# Calculated formation energy and effective hole mass of crystals that contain arsenic

The values in this table are calculated formation energy and effective hole mass for 12 crystals that contain arsenic, obtained with optB88-vdW as implemented in CP2K 2026.2.

```
crystal               formation energy (eV/atom)  hole mass (mₑ)
ScZnAsSe (R3m)                            -0.833             1.6
ScInAsCl (R3m)                            -1.042             1.2
LuPbAsI2 (P-6m2)                          -0.666             0.9
Ca2AsBr (P-6m2)                           -1.561             0.8
AlInAsCl (R3m)                            -0.575             0.8
ScPbAsI2 (P-6m2)                          -0.708             0.8
SrCa2As2 (P-3m1)                          -1.262             0.5
Mg4As2Se (P-6m2)                          -0.649             0.4
GaInAsCl (R3m)                            -0.472             0.3
Al2GaB3As3N3 (P-62m)                      -0.183             0.2
AlGa2B3As3N3 (P-62m)                      -0.030             0.2
Al2SbAs (R3m)                             -0.422             0.2
```

Where the effective hole mass is larger, the formation energy is mostly lower. LuPbAsI2 and SrCa2As2 go against this tendency. The effective hole mass of LuPbAsI2 is larger (0.9 mₑ against 0.5 mₑ), yet its formation energy is higher: -0.666 eV/atom against -1.262 eV/atom. Averaged over the 3 crystals that contain scandium, the effective hole mass is 1.2 mₑ. For the rest it is 0.5 mₑ.